A table of density, elastic constant C12 and elastic constant C13 for crystals that contain magnesium

Here we collect the density, elastic constant C12 and elastic constant C13 of 11 crystals that contain magnesium. Every value was calculated with PET-OMat-S, using UPET.

| crystal | structure | density (g/cm³) | C12 (GPa) | C13 (GPa) |
|---|---|---|---|---|
| BaMg2Bi2 | P-3m1 | 5.70 | 19.94 | 20 |
| LiMg2 | P-3m1 | 1.41 | 21.74 | 9 |
| MgTiSb2S6 | R3 | 3.71 | 36.96 | 21 |
| MgCu2 | P6/mmm | 5.79 | 82.31 | 48 |
| MgAu2C2 | P-3m1 | 10.25 | 140.73 | 65 |
| Mg2SbCl | P3m1 | 3.06 | 80.30 | 17 |
| Mg5Co9As7 | P-6 | 6.58 | 107.07 | 96 |
| Mg2In3Ag3 | P-6m2 | 7.07 | 39.92 | 46 |
| Mg2Zn5CdTe8 | R3m | 4.95 | 29.31 | 23 |
| MgRuP2 | R3m | 3.75 | 97.69 | 61 |
| YMg3Si2 | P6/mmm | 2.92 | 34.93 | 42 |

If you sort the crystals by density, the elastic constant C13 generally climbs along with it, if not at every single step. BaMg2Bi2 goes against this: its density is higher than that of YMg3Si2 (5.70 g/cm³ against 2.92 g/cm³), yet its elastic constant C13 is lower (20 GPa against 42 GPa).